Crystals that contain oxygen: formation energy and band gap

For 10 crystals that contain oxygen, the formation energy and band gap were calculated with PBE, using VASP 6.6.1, and the results are collected in the following table. A calculation of this type says nothing about whether a given crystal can be made, and some of those listed here exist only on paper.

```
crystal,structure,formation energy (eV/atom),band gap (eV)
Na4TaO4,I4/m,-1.84,0.000
Ta6O13,C2/m,-2.66,0.000
Al3Fe3S4O4,R3m,-1.16,0.000
Ba2Au3Sb3O8,R32,-1.02,0.000
MoO3,P6/mmm,-1.89,0.000
WSeO6,P4/mmm,-1.00,0.000
SrZrTiPbO6,I-4,-2.81,2.500
Ba3Nb2PbO9,P6_3/mmc,-2.67,2.820
Ca2ZrTiO6,Amm2,-3.16,3.000
La3ScO6,P3m1,-3.37,3.360
```

The band gap and the formation energy move in opposite directions in most cases, though not in every pair of crystals. Ba3Nb2PbO9 departs from this trend. Its band gap is larger than that of SrZrTiPbO6 (2.820 eV against 2.500 eV), yet its formation energy is higher (-2.67 eV/atom against -2.81 eV/atom). Of the crystals listed, WSeO6 has the highest formation energy, at -1.00 eV/atom, and La3ScO6 the lowest formation energy, at -3.37 eV/atom.